## Crystals that contain nickel: mean nearest-neighbour distance, density and formation energy

This table gives calculated values of the mean nearest-neighbour distance, density and formation energy for 9 crystals that contain nickel. All calculations were carried out with r2SCAN in the unnamed code.

| crystal | mean nearest-neighbour distance (Å) | density (g/cm³) | formation energy (eV/atom) |
|---|---|---|---|
| NiSi (rock salt) | 2.35 | 5.53 | 0.120 |
| Al6NiCuPt2 (P3m1) | 2.47 | 7.42 | -0.773 |
| Ni3PdGe4 (Cc) | 2.37 | 8.46 | -0.276 |
| Ni2PdSn4 (P1) | 2.63 | 8.85 | -0.245 |
| NiPd3Ge4 (Cc) | 2.45 | 8.96 | -0.357 |
| NiPd5Sn8 (P1) | 2.69 | 9.07 | -0.381 |
| Al5Co2NiIr2 (P2/m) | 2.49 | 9.40 | -0.753 |
| TaNi3 (P6_3/mmc) | 2.50 | 12.37 | -0.320 |
| Ni2PtRu3 (Pmma) | 2.58 | 13.21 | 0.178 |

The formation energy ranges from -0.773 eV/atom for Al6NiCuPt2 to 0.178 eV/atom for Ni2PtRu3. No clear trend links the density to the formation energy in these results.